## Computed band gaps of selected crystals of space group R3

In the table, calculated values of the band gaps are given for 8 crystals of space group R3. The calculations were performed with GPAW at the PBE level. The geometries used were obtained from a preceding relaxation with PBEsol. The mean atomic mass is not a result of the calculations but follows directly from the chemical formula.

```
crystal       band gap (eV)  mean atomic mass (u)
Hf3Si3N8              2.813                  52.3
LiHf2InO6             4.119                  57.5
Cd6TeSe5              0.601                  99.7
Al4Pt3Ir              0.000                 110.7
Ga2InP3               1.031                  57.9
Sc2Al3In3O12          3.183                  35.4
AlBi3O6               2.219                  75.0
Al4Ni3Pt              0.000                  59.9
```

The mean atomic mass of LiHf2InO6, 57.5 u, is close to that of Ga2InP3, 57.9 u. The band gap, however, is 4.119 eV for LiHf2InO6 and 1.031 eV for Ga2InP3. A tendency is observed for the band gap to be smaller where the mean atomic mass is higher. A departure from this tendency is seen for Cd6TeSe5 and Al4Ni3Pt. Although the mean atomic mass of Cd6TeSe5 (99.7 u) is higher than that of Al4Ni3Pt (59.9 u), its band gap is larger, at 0.601 eV against 0.000 eV. The mean band gap is 3.174 eV for the 3 crystals that contain oxygen and 0.889 eV for those that do not.